Crystals of space group I-4 that contain nitrogen: mean nearest-neighbour distance and lattice parameter c

The following values are calculated, not measured: mean nearest-neighbour distance and lattice parameter c for 10 crystals of space group I-4 that contain nitrogen, obtained with PBEsol in GPAW.

```
crystal,mean nearest-neighbour distance (Å),c (Å)
BNO4,1.392,6.0002
Si5GeN8,1.755,6.5665
HfSi5N8,1.763,6.5994
HfSi4GeN8,1.772,6.6024
SiGe5N8,1.815,6.7411
Na2SbPN4,1.893,7.4569
Ca2TiGeN4,2.018,7.5725
ZnSi2GeN4,1.860,8.1536
TlGe2SbN4,2.028,8.2815
TlGe2AsN4,2.005,8.2955
```

Of the crystals listed, TlGe2AsN4 has the largest lattice parameter c, at 8.2955 Å, while BNO4 has the smallest, at 6.0002 Å. There is a general tendency for the mean nearest-neighbour distance to be larger in crystals whose lattice parameter c is larger, with some departures. An exception is ZnSi2GeN4: its lattice parameter c (8.1536 Å) is larger than that of Na2SbPN4 (7.4569 Å), yet its mean nearest-neighbour distance (1.860 Å) is smaller than that of Na2SbPN4 (1.893 Å). Of the crystals listed, 7 contain germanium. Their mean lattice parameter c is 7.4590 Å, while the others have a mean of 6.6855 Å.